### Crystals that contain silver: formation energy, elastic constant C12 and longitudinal speed of sound

For 13 crystals that contain silver, the formation energy, elastic constant C12 and longitudinal speed of sound were calculated with PBEsol. The calculations were done in VASP. The table shows the results.

| crystal | formation energy (eV/atom) | C12 (GPa) | longitudinal speed of sound (km/s) |
|---|---|---|---|
| Li3Ag (I4/mmm) | −0.131 | 20 | 3.6 |
| AlAgCl4 (P-42c) | −1.205 | 4 | 2.1 |
| Ag3Pt (P6_3/mmc) | 0.028 | 134 | 4.0 |
| AlCuAg (half-Heusler) | 0.101 | 93 | 4.1 |
| AgAuSn (I4/mmm) | −0.133 | 94 | 3.3 |
| Sc2AgAsSe2 (I-4m2) | −0.887 | 52 | 3.8 |
| InAgI2 (I4/mcm) | −0.456 | 18 | 2.4 |
| GaAgHg2Te4 (I-4) | −0.182 | 39 | 3.1 |
| RbAgS (P4/nmm) | −0.608 | 14 | 3.1 |
| AgCl (rock salt) | −0.416 | 47 | 3.4 |
| InCu4Ag (F-43m) | 0.004 | 109 | 4.4 |
| NaAgBr2 (R-3m) | −1.017 | 27 | 3.1 |
| In3AgSb2Te2 (P-4m2) | −0.140 | 24 | 3.4 |

The table spans values of the elastic constant C12 from 4 GPa to 134 GPa. The top value is found for Ag3Pt. The bottom value is found for AlAgCl4. The columns for elastic constant C12 and longitudinal speed of sound show a trend. The longitudinal speed of sound mostly increases as the elastic constant C12 increases. The trend does not hold for AgAuSn and Li3Ag. AgAuSn has an elastic constant C12 of 94 GPa, while Li3Ag has 20 GPa. However, AgAuSn has a longitudinal speed of sound of 3.3 km/s, which is lower than the 3.6 km/s of Li3Ag.